**Calculated outward shift of the neighbours and maximum shift of a host atom for point defects in crystals that contain tin**

This entry records outward shift of the neighbours and maximum shift of a host atom for 11 point defects in crystals that contain tin. None of the values are measured: each comes from a MACE-MPA-0+D3(BJ) calculation in MACE 0.3.16.

| crystal | crystal structure | defect | mean outward shift of neighbours (Å) | max. shift of a host atom (Å) |
|---|---|---|---|---|
| HfSn2SeS5 | P3m1 | Hf-on-Sn antisite (next to 6 S), cell of 36 atoms | -0.03 | 0.0 |
| Ba2TiSnO6 | Fm-3m | Sn vacancy, cell of 39 atoms | 0.09 | 0.1 |
| Ti2Sn3Se2S8 | P3m1 | Sn-on-Ti antisite (site 2 of 2), cell of 45 atoms | 0.11 | 0.1 |
| Ti2Sn2SeS7 | P3m1 | Sn-on-Ti antisite (next to 6 S), cell of 36 atoms | 0.11 | 0.1 |
| Si2SnC3 | P3m1 | Sn vacancy, cell of 23 atoms | -0.08 | 0.1 |
| Si5SnC6 | P3m1 | Sn vacancy, cell of 47 atoms | -0.16 | 0.2 |
| GeSnO4 | Pmn2_1 | Ge vacancy, cell of 23 atoms | 0.11 | 0.3 |
| Sc4SnO8 | C2/m | O vacancy (next to 2 Sc and 1 Sn), cell of 25 atoms | -0.02 | 0.3 |
| MgSn3O4 | I4mm | O vacancy, cell of 31 atoms | 0.11 | 0.4 |
| ZnSnP2 | I-42d | P vacancy, cell of 31 atoms | 0.00 | 0.4 |
| HfSnSe4 | P-3m1 | Sn vacancy, cell of 23 atoms | -0.03 | 0.9 |

As far as this table goes, knowing the outward shift of the neighbours of a crystal tells one little about its maximum shift of a host atom.